The table lists longitudinal speed of sound, volume per atom and shear modulus for 14 crystals of two elements. All values were calculated with MACE-MPA-0 in MACE 0.3.16.

| crystal | longitudinal speed of sound (km/s) | volume per atom (Å³) | shear modulus (GPa) |
|---|---|---|---|
| CaEu (WC type) | 2.8 | 42.82 | 9.76 |
| WO3 (ReO3 type) | 7.3 | 14.39 | 112.67 |
| Fe3Pt5 (Pm) | 4.4 | 14.57 | 71.28 |
| NbMo2 (Fmmm) | 6.4 | 16.44 | 89.01 |
| CuIr (P-3m1) | 4.7 | 13.46 | 92.02 |
| HfO2 (Pca2_1) | 5.8 | 11.24 | 104.61 |
| MnNi (CsCl type) | 5.8 | 12.63 | 67.32 |
| ScSe (rock salt) | 4.9 | 20.34 | 38.41 |
| CoNi2 (CdI2 type) | 6.2 | 10.97 | 102.51 |
| PtRu9 (P-6m2) | 6.7 | 14.03 | 189.16 |
| SiC (wurtzite) | 11.8 | 10.62 | 161.67 |
| Zn3Au (P-6m2) | 3.2 | 15.86 | 22.12 |
| TaCu (R-3m) | 3.7 | 15.27 | 34.09 |
| Al2Ir (antifluorite) | 5.0 | 17.02 | 44.15 |

Look at volume per atom and shear modulus side by side. A larger volume per atom usually comes with a lower shear modulus. Not every crystal fits. PtRu9 has a larger volume per atom than CoNi2 (14.03 Å³ against 10.97 Å³), but a higher shear modulus (189.16 GPa against 102.51 GPa). Volume per atom spans from 10.62 Å³ for SiC to 42.82 Å³ for CaEu. So CaEu has the largest volume per atom and SiC the smallest volume per atom.